In this example we computed the minimum direct gap and ionisation energy of 6 films with (100) faces. Every calculation used r2SCAN+rVV10 and was run in VASP. All structures had been relaxed with PBEsol before we ran the calculations described here.

```
crystal         crystal structure    film  minimum direct gap (eV)  ionisation energy (eV)
MgZn4S5(100)                  I-4   8.6 Å                      2.1                    6.26
Bi2Se3(100)                  Pnma  11.7 Å                      1.3                    5.48
Al5As3P2(100)               I-4m2   5.9 Å                      0.7                    5.66
MgHg4Te5(100)               I-4m2   6.9 Å                      1.0                    5.07
SiO2(100)                  rutile  10.5 Å                      5.5                    9.10
Pb4TeSe2S(100)             I4/mmm  12.3 Å                      0.9                    4.37
```

Next we compared the minimum direct gap with the ionisation energy. Crystals with a larger minimum direct gap mostly had a higher ionisation energy as well, though not in every case. Not all crystals followed this. Compared with Al5As3P2(100), MgHg4Te5(100) had a larger minimum direct gap, 1.0 eV against 0.7 eV, and still a lower ionisation energy, 5.07 eV against 5.66 eV. The largest minimum direct gap in the table belonged to SiO2(100), with 5.5 eV, and the smallest to Al5As3P2(100), with 0.7 eV.